Here are 12 films that contain palladium with their surface energy and mean nearest-neighbour distance, calculated with SevenNet-l3i5 using SevenNet 0.13.0.

| crystal | crystal structure | film | surface energy (J/m²) | mean nearest-neighbour distance (Å) |
|---|---|---|---|---|
| NiPdSi2(110) | Pmm2 | 6.8 Å | 0.83 | 2.34 |
| Co3Pd(100) | Imm2 | 5.1 Å | 2.23 | 2.35 |
| Pd4S(100) | P-42_1c | 10.2 Å | 1.04 | 2.37 |
| PdSi(001) | Pnma | 6.2 Å | 1.18 | 2.44 |
| PdSe2(010) | Pa-3 | 9.4 Å | 0.04 | 2.48 |
| Ni3Pd2(110) | I4/mmm | 5.7 Å | 1.75 | 2.53 |
| NiPdGe(001) | P4/nmm | 6.2 Å | 1.19 | 2.53 |
| Cu2PdPt(010) | C2/m | 6.8 Å | 1.58 | 2.58 |
| FePd3(111) | Cu3Au type | 4.4 Å | 1.31 | 2.59 |
| PdTeSe(11-20) | P3m1 | 7.9 Å | 0.44 | 2.59 |
| PdSb2(001) | Pa-3 | 9.7 Å | 0.35 | 2.69 |
| AuPd(11-20) | R-3m | 5.7 Å | 1.37 | 2.76 |

Looking at mean nearest-neighbour distance, AuPd(11-20) comes out highest at 2.76 Å and NiPdSi2(110) lowest at 2.34 Å. As far as this table goes, knowing the surface energy tells you little about the mean nearest-neighbour distance.